Here you will find calculated values of the volume per atom, density and formation energy for 13 crystals that contain sulfur. The calculations were done with MACE-MPA-0+D3(BJ) in MACE.

```
crystal,volume per atom (Å³),density (g/cm³),formation energy (eV/atom)
Ga4Te2SeS (P3m1),26.42,5.069,-0.45
Zn2CdHgS4 (Pm),22.42,5.295,-0.62
ZnCd3Se2S2 (Cmm2),25.37,5.111,-0.66
Zn5CdTeSeS4 (Cm),22.13,4.841,-0.71
WMo3Se6S2 (Cm),19.87,7.030,-0.74
Zn2SeS (I-42m),21.09,4.758,-0.77
TiSnSe2S2 (P3m1),22.27,4.830,-0.82
HfPtSe3S (Pm),21.70,8.194,-0.84
ZnS (R3m),19.50,4.149,-0.87
WMoS4 (Cm),17.61,6.412,-0.98
Li2SnS3 (Cmc2_1),21.26,2.978,-1.01
Mg2Zn2SeS3 (Amm2),21.78,3.379,-1.11
Mg2SnS3 (Immm),19.72,3.698,-1.15
```

The largest volume per atom in the table belongs to Ga4Te2SeS, at 26.42 Å³. The smallest belongs to WMoS4, at 17.61 Å³. Crystals with a higher formation energy mostly have a larger volume per atom as well, though not in every case.

WMo3Se6S2 and Mg2Zn2SeS3 go against this tendency. The formation energy of WMo3Se6S2 (-0.74 eV/atom) is higher than that of Mg2Zn2SeS3 (-1.11 eV/atom), yet its volume per atom (19.87 Å³) is smaller than the volume per atom of Mg2Zn2SeS3 (21.78 Å³). The mean volume per atom is 22.58 Å³ for the 8 crystals that contain selenium and 20.10 Å³ for all the others.